**Calculated mean nearest-neighbour distance and density of crystals of space group Cmmm**

What follows is a table of 8 crystals of space group Cmmm together with their mean nearest-neighbour distance and density. The values are not measured but calculated, using optB88-vdW as implemented in Quantum ESPRESSO. The mean atomic mass is listed alongside the calculated values, although it follows simply from the composition given by the formula.

```
crystal	mean nearest-neighbour distance (Å)	density (g/cm³)	mean atomic mass (u)
Ge3PbO8	1.9252	7.214	46.1
Sn3PbO8	2.0886	7.425	57.6
NbAg	2.7330	9.472	100.4
AgMo	2.6601	10.329	101.9
AgW	2.6878	14.519	145.9
CuAu3	2.8340	16.322	163.6
ZnAu3	2.8391	15.741	164.1
AgAu3	2.9279	16.250	174.7
```

The mean atomic mass and the density tend to go together: where the mean atomic mass is higher, the density is mostly higher as well. The tendency does not hold everywhere. Compared with CuAu3, ZnAu3 has the higher mean atomic mass (164.1 u against 163.6 u) but a density that is lower, 15.741 g/cm³ against 16.322 g/cm³.

Although the atoms of ZnAu3 are heavier, ZnAu3 is the less dense of the two, because those atoms take up more room: the volume per atom is 17.3 Å³ for ZnAu3 against 16.6 Å³ for CuAu3. Since density is the mean atomic mass divided by the volume per atom, this larger volume accounts for the result entirely. Among the 3 crystals that contain gold, the density is 16.104 g/cm³ on average, while the remaining crystals give a mean of 9.792 g/cm³.